## Calculated density of states near the Fermi level and distance to the site's neighbours for point defects in crystals that contain zirconium

All values in the following table come from r2SCAN calculations in the unnamed plane-wave code and give the density of states near the Fermi level and distance to the site's neighbours of 6 point defects in crystals that contain zirconium.

```
crystal   crystal structure                      defect  DOS within 0.4 eV of the Fermi level (states/eV per atom)  mean distance to neighbours (Å)
Zr2Al4C5               R-3m   B-doped, cell of 33 atoms                                                        0.2                             2.08
ZrHfN2                P-6m2                     12.5% C                                                        0.2                             2.28
ZrN               rock salt                    12.5% Li                                                        0.3                             2.32
Zr4HfN4                I4/m  Bi-doped, cell of 36 atoms                                                        0.4                             2.48
Zr3O                 P6_322   F-doped, cell of 24 atoms                                                        0.6                             2.36
ZrHfV4                F-43m   W-doped, cell of 24 atoms                                                        1.8                             2.99
```

On the whole, the density of states near the Fermi level follows the distance to the site's neighbours: where the distance to the site's neighbours is larger, the density of states near the Fermi level tends to be higher too. Bi-doped Zr4HfN4 and F-doped Zr3O break the pattern: Bi-doped Zr4HfN4 has the larger distance to the site's neighbours of the two (2.48 Å versus 2.36 Å), and still its density of states near the Fermi level (0.4 states/eV per atom) is lower than that of F-doped Zr3O (0.6 states/eV per atom). The 3 crystals that contain nitrogen have a mean density of states near the Fermi level of 0.3 states/eV per atom, while the others average 0.9 states/eV per atom.